This table holds calculated values of formation energy and volume per atom for 11 crystals that contain germanium. The calculations used LDA and were run in VASP 6.6.1.

| crystal | formation energy (eV/atom) | volume per atom (Å³) |
|---|---|---|
| SiGeO4 (Cmmm) | −2.608 | 8.4 |
| Pd2Ge (P6_3/mmc) | −0.432 | 14.3 |
| Pt2Ge (P-62m) | −0.368 | 15.0 |
| Ge2Sb2S5 (Cm) | −0.321 | 21.9 |
| ZnGeP2 (I-42d) | −0.216 | 19.3 |
| Ge2Se3S (P3m1) | −0.185 | 20.9 |
| Mn3Ge (Cu3Au type) | 0.016 | 11.3 |
| SiGe (Pm) | 0.019 | 21.1 |
| Al4GeC2 (R3m) | 0.135 | 14.1 |
| GeC (wurtzite) | 0.421 | 11.9 |
| GeC (rock salt) | 1.184 | 10.1 |

Knowing the formation energy of a crystal here says little about its volume per atom. Of all entries, Ge2Sb2S5 has the largest volume per atom, 21.9 Å³, and SiGeO4 the smallest, 8.4 Å³.